Calculated mean nearest-neighbour distance and ionisation energy for films with (010) faces

For 13 films with (010) faces the table gives mean nearest-neighbour distance and ionisation energy. The numbers were calculated with PBE, run in CP2K 2026.2.

\begin{tabular}{lrrrr}
\hline
crystal & crystal structure & film & mean nearest-neighbour distance (Å) & ionisation energy (eV) \\
\hline
In3SbAsP(010) & Imm2 & 6.6 Å & 2.68 & 4.6 \\
GaInSbAs(010) & Pmm2 & 11.0 Å & 2.64 & 4.3 \\
GeSnTeS(010) & Cm & 8.4 Å & 2.62 & 4.8 \\
Ga3As2P(010) & Imm2 & 11.8 Å & 2.42 & 4.8 \\
AlAgSeS(010) & Cc & 12.2 Å & 2.38 & 5.8 \\
Ca2ClF3(010) & – & 8 Å, Cl at the surface & 2.35 & 6.8 \\
ScAlIn2N4(010) & – & 9 Å, Al at the surface & 2.18 & 4.7 \\
YTaO4(010) & P2\_1/c & 7.4 Å & 1.96 & 7.3 \\
Ta2O5(010) & Cmmm & 6.6 Å & 1.92 & 5.6 \\
Nb2O5(010) & Pmmn & 6.4 Å & 1.87 & 5.9 \\
HfTiO4(010) & P2\_1/m & 5.5 Å & 1.87 & 7.5 \\
KYC4(010) & C2/m & 3.9 Å & 1.74 & 5.9 \\
PbCO3(010) & Pnma & 7.9 Å & 1.54 & 6.8 \\
\hline
\end{tabular}

On the whole, the crystals with a higher ionisation energy are the ones with a smaller mean nearest-neighbour distance. YTaO4(010) breaks this: its ionisation energy is higher than that of KYC4(010), 7.3 eV against 5.9 eV, yet its mean nearest-neighbour distance is larger, 1.96 Å against 1.74 Å. Looking at mean nearest-neighbour distance, the range runs from 1.54 Å for PbCO3(010) up to 2.68 Å for In3SbAsP(010). With ionisation energy values of 5.8 eV and 5.9 eV, AlAgSeS(010) and KYC4(010) are close. Their mean nearest-neighbour distances, 2.38 Å and 1.74 Å, are far apart.